### Computed density and mean nearest-neighbour distance for a set of crystals that contain bismuth

For 9 crystals that contain bismuth I computed the density and mean nearest-neighbour distance with PET-OMAD-S in UPET. The table gives the results.

```
crystal,density (g/cm³),mean nearest-neighbour distance (Å)
SrTa2Bi2O9 (I4/mmm),8.999,2.101
Cd2Bi2S4IBr (Cm),6.450,2.648
GaInBiSb (R3m),6.462,2.752
InPd2Bi (Pmn2_1),11.473,2.765
Li4Mg4Bi3As (P-43m),4.775,2.789
InIrBi (half-Heusler),12.575,2.807
LuPtBi (P4_2/mmc),12.972,2.892
Pb2Bi2Te5 (Cm),7.796,3.057
La2BiSb (P4/mmm),7.213,3.272
```

The highest density I found is that of LuPtBi (12.972 g/cm³). The lowest density is that of Li4Mg4Bi3As (4.775 g/cm³). I find no clear link between the mean nearest-neighbour distance and the density in this set. Calculations of this kind leave open whether all of these crystals can be made. Some have only been proposed on paper.